For 16 crystals that contain yttrium we calculated the mean nearest-neighbour distance and band gap with PBEsol, running the unnamed code, and the results are summarised below.

| crystal | structure | mean nearest-neighbour distance (Å) | band gap (eV) |
|---|---|---|---|
| LaYCu2Sb4 | P4mm | 2.871 | 0.000 |
| YZn | CsCl type | 3.049 | 0.000 |
| YFe3 | R-3m | 2.524 | 0.000 |
| Y3AlO | Pm-3m | 2.531 | 0.000 |
| YTi2N | P6_3/mmc | 2.328 | 0.000 |
| YGa2InN4 | P3m1 | 2.031 | 0.768 |
| YSc2In2N5 | Imm2 | 2.267 | 1.185 |
| Y2O3 | Pnma | 2.254 | 2.669 |
| YAlGa2O6 | Cm | 1.892 | 2.956 |
| GdLu4Y3O12 | Pm | 2.186 | 3.041 |
| YAl2BO6 | R32 | 1.691 | 3.228 |
| YScAl2O6 | P2_1/c | 1.843 | 3.265 |
| Y2CdSiO6 | R-3 | 1.930 | 3.542 |
| GdY3Al4O12 | Pm | 1.972 | 3.668 |
| LaYGe2O7 | C2 | 1.854 | 3.899 |
| YAl3O6 | R3 | 1.906 | 5.006 |

The band gap generally runs against the mean nearest-neighbour distance: where one is larger, the other is usually smaller. One exception is YAl3O6, whose mean nearest-neighbour distance of 1.906 Å is larger than the 1.691 Å of YAl2BO6, whilst its band gap, 5.006 eV, is larger than 3.228 eV. Of these crystals, YZn has the largest mean nearest-neighbour distance, at 3.049 Å, whilst YAl2BO6 has the smallest mean nearest-neighbour distance, at 1.691 Å. The mean nearest-neighbour distance hardly separates YAlGa2O6 (1.892 Å) from YAl3O6 (1.906 Å), yet their band gaps are 2.956 eV and 5.006 eV.